# Distance to the site's neighbours, gap between filled and empty levels and change in volume per atom for point defects in crystals that contain oxygen

The table lists 6 point defects in crystals that contain oxygen with their distance to the site's neighbours, gap between filled and empty levels and change in volume per atom. All values were calculated with HSE12s in the unnamed plane-wave code.

```
crystal  crystal structure                      defect  mean distance to neighbours (Å)  gap between filled and empty levels (eV)  change in volume (%)
CaMoO4              I4_1/a  Sc-doped, cell of 48 atoms                             2.27                                       0.0                  -2.9
BiSeO               I4/mmm   P-doped, cell of 30 atoms                             2.19                                       0.0                  -0.5
ZrSiO4            I4_1/amd  Sb-doped, cell of 48 atoms                             2.22                                       1.3                   0.4
ZnO            zinc blende  Mn-doped, cell of 54 atoms                             2.03                                       2.3                   0.5
SiO2                  C2/c  Se-doped, cell of 24 atoms                             1.78                                       5.8                   2.5
BaBiO3                 R-3  Se-doped, cell of 30 atoms                             2.73                                       1.2                   5.7
```

The gap between filled and empty levels and the distance to the site's neighbours tend to move in opposite directions. Where the gap between filled and empty levels is larger, the distance to the site's neighbours is mostly smaller. Se-doped BaBiO3 and P-doped BiSeO go against this tendency. Se-doped BaBiO3 has the larger gap between filled and empty levels of the two (1.2 eV against 0.0 eV). Yet its distance to the site's neighbours is larger (2.73 Å against 2.19 Å).